Mean nearest-neighbour distance and density of crystals of space group P-3m1

Calculation setup: LDA, code VASP 6.6.1. The table gives mean nearest-neighbour distance and density for 9 crystals of space group P-3m1. Mean atomic mass is fixed by composition and is listed for reference, not as a result.

| crystal | mean atomic mass (u) | mean nearest-neighbour distance (Å) | density (g/cm³) |
|---|---|---|---|
| Ti2NbN3 | 38.44 | 2.103 | 6.701 |
| Cs2ZrF6 | 52.34 | 2.215 | 4.922 |
| Y3C2Br | 61.77 | 2.520 | 5.551 |
| Co5CuSn6 | 89.21 | 2.524 | 9.098 |
| YAl2Si2 | 39.81 | 2.565 | 3.433 |
| AgAuSn2 | 135.56 | 2.775 | 10.286 |
| Bi2SbS3 | 105.98 | 2.874 | 7.649 |
| Bi2SbSe3 | 129.44 | 2.977 | 8.318 |
| Bi2SbTe3 | 153.75 | 3.147 | 8.305 |

The density of AgAuSn2 is the highest in the set (10.286 g/cm³), and that of YAl2Si2 is the lowest (3.433 g/cm³). Sorting by density roughly sorts by mean atomic mass as well, with a higher density usually meaning a higher mean atomic mass. The tendency breaks for Ti2NbN3 and Cs2ZrF6. Although the density of Ti2NbN3 (6.701 g/cm³) is higher than that of Cs2ZrF6 (4.922 g/cm³), the mean atomic mass of Ti2NbN3 (38.44 u) is lower than that of Cs2ZrF6 (52.34 u). Cs2ZrF6 is less dense than Ti2NbN3 because its atoms take up more room, 17.656 Å³ against 9.526 Å³. Its atoms are heavier, but density is mean atomic mass over volume per atom, and here the volume ratio is the bigger factor. The substitution series Bi2SbS3 7.649 g/cm³, Bi2SbSe3 8.318 g/cm³, Bi2SbTe3 8.305 g/cm³ shows no steady direction in density.